The table lists 9 crystals of two elements. For each crystal it gives the maximum zone-centre phonon frequency without LO shift, volume per atom and formation energy. All values were calculated with PBE+D3(BJ) in CP2K.

| crystal | max. phonon at Γ, no LO shift (cm⁻¹) | volume per atom (Å³) | formation energy (eV/atom) |
|---|---|---|---|
| SiGe3 (P3m1) | 397.4 | 22.298 | 0.026 |
| InN (wurtzite) | 553.6 | 15.946 | -0.002 |
| GaSb (zinc blende) | 224.6 | 29.074 | -0.128 |
| SrSi2 (P6/mmm) | 419.0 | 21.784 | -0.308 |
| InTe (rock salt) | 87.8 | 29.879 | -0.327 |
| Bi2Se3 (R-3m) | 181.2 | 28.234 | -0.406 |
| SnS2 (CdI2 type) | 327.6 | 22.422 | -0.462 |
| LaAs (rock salt) | 138.0 | 28.867 | -1.580 |
| SrS (rock salt) | 186.6 | 27.237 | -2.355 |

The volume per atom mostly falls as the maximum zone-centre phonon frequency without LO shift grows. A few crystals may break this pattern. Compare GaSb with Bi2Se3. The maximum zone-centre phonon frequency without LO shift is higher for GaSb, at 224.6 cm⁻¹ against 181.2 cm⁻¹. The volume per atom of GaSb, 29.074 Å³, is nevertheless larger than that of Bi2Se3, 28.234 Å³. The volume per atom ranges from 15.946 Å³ to 29.879 Å³. The low end is InN. The high end is InTe.